The table below lists maximum atomic spin moment, work function and density of states near the Fermi level for 14 films with (001) faces, all calculated at the r2SCAN level with the unnamed plane-wave code. All structures come from an earlier relaxation with PBE.

| crystal | crystal structure | film | max. spin moment of an atom (μB) | work function (eV) | DOS within 0.2 eV of the Fermi level (states/eV per atom) |
|---|---|---|---|---|---|
| TiV3O8(001) | Immm | 9.8 Å | 1.2 | 5.8 | 0.334 |
| Fe2TeO6(001) | P4_2/mnm | 17.9 Å | 3.9 | 5.5 | 0.305 |
| MnTe2(001) | – | 8 Å, Mn at the surface | 3.6 | 5.1 | 0.371 |
| MnSn2Te6(001) | – | 8 Å, Sn at the surface | 3.5 | 5.1 | 0.412 |
| MnCr2Te6(001) | – | 8 Å, Cr at the surface | 3.5 | 5.1 | 0.459 |
| VO2(001) | C2/m | 12.3 Å | 1.0 | 5.1 | 0.335 |
| Fe2Ni(001) | I4/mmm | 11.1 Å | 3.1 | 4.7 | 0.762 |
| FeSb2(001) | – | 8 Å, Fe at the surface | 2.8 | 4.4 | 0.465 |
| Mn2SiGe(001) | P2_1 | 4.6 Å | 3.2 | 4.3 | 0.524 |
| Fe5Ni7Ru2(001) | – | 9 Å, Ru at the surface | 3.1 | 4.3 | 0.898 |
| Mn2AlSb(001) | P2_1 | 14.8 Å | 3.7 | 4.2 | 0.561 |
| Mn2Fe5Ni7(001) | – | 9 Å, Mn at the surface | 4.0 | 3.9 | 0.816 |
| Fe(001) | bcc | 17.0 Å | 3.2 | 3.7 | 0.661 |
| TiAl5Co(001) | – | 13 Å, Ti at the surface | 0.4 | 3.4 | 0.473 |

No clear connection between maximum atomic spin moment and density of states near the Fermi level appears in these results.